We calculate the band gaps of 8 crystals that contain boron with HSE03, using VASP, and collect the results in the table below. You start from structures that were already relaxed with LDA. The formula alone fixes the mean atomic mass, so this column does not come from the calculations.

| crystal | structure | mean atomic mass (u) | band gap (eV) |
|---|---|---|---|
| AlBN2 | R3m | 16.45 | 4.17 |
| Al5BPN5 | P3m1 | 20.56 | 2.15 |
| InBN2 | P3m1 | 38.41 | 1.75 |
| B3AsPN | P3m1 | 25.39 | 0.97 |
| AlBP2 | R3m | 24.93 | 0.94 |
| AlBAs2 | R3m | 46.91 | 0.89 |
| B2PN | R3m | 16.65 | 0.73 |
| B2PN | P3m1 | 16.65 | 0.68 |

This set of crystals shows no clear link between band gap and mean atomic mass. Down one group, the band gap falls steadily: AlBN2 4.17 eV, AlBP2 0.94 eV, AlBAs2 0.89 eV.